Lattice parameter c, elastic constant C11 and maximum zone-centre phonon frequency without LO shift of crystals of space group P-3m1 that contain iodine

The lattice parameter c, elastic constant C11 and maximum zone-centre phonon frequency without LO shift of 8 crystals of space group P-3m1 that contain iodine are shown below. They were computed with VASP at the PBE level.

| crystal | c (Å) | C11 (GPa) | max. phonon at Γ, no LO shift (cm⁻¹) |
|---|---|---|---|
| Na3ICl2 | 10.350 | 36 | 211 |
| CsLiI2 | 8.609 | 18 | 204 |
| Na3I2Cl | 10.835 | 29 | 189 |
| CsNaI2 | 8.790 | 16 | 131 |
| Ag3IBr2 | 10.217 | 49 | 115 |
| KTlI2 | 8.610 | 17 | 106 |
| CsKI2 | 9.142 | 13 | 105 |
| CsTlI2 | 9.019 | 14 | 64 |

The lowest maximum zone-centre phonon frequency without LO shift is found for CsTlI2, with 64 cm⁻¹. The highest is found for Na3ICl2, with 211 cm⁻¹. The maximum zone-centre phonon frequency without LO shift and the elastic constant C11 tend to rise together. A higher maximum zone-centre phonon frequency without LO shift usually goes with a higher elastic constant C11.

CsLiI2 and Ag3IBr2 are an exception. CsLiI2 has the higher maximum zone-centre phonon frequency without LO shift (204 cm⁻¹ against 115 cm⁻¹). Yet its elastic constant C11 is lower, at 18 GPa against 49 GPa. Going down the group gives the series CsLiI2 204 cm⁻¹, CsNaI2 131 cm⁻¹, CsKI2 105 cm⁻¹. The maximum zone-centre phonon frequency without LO shift drops at every step.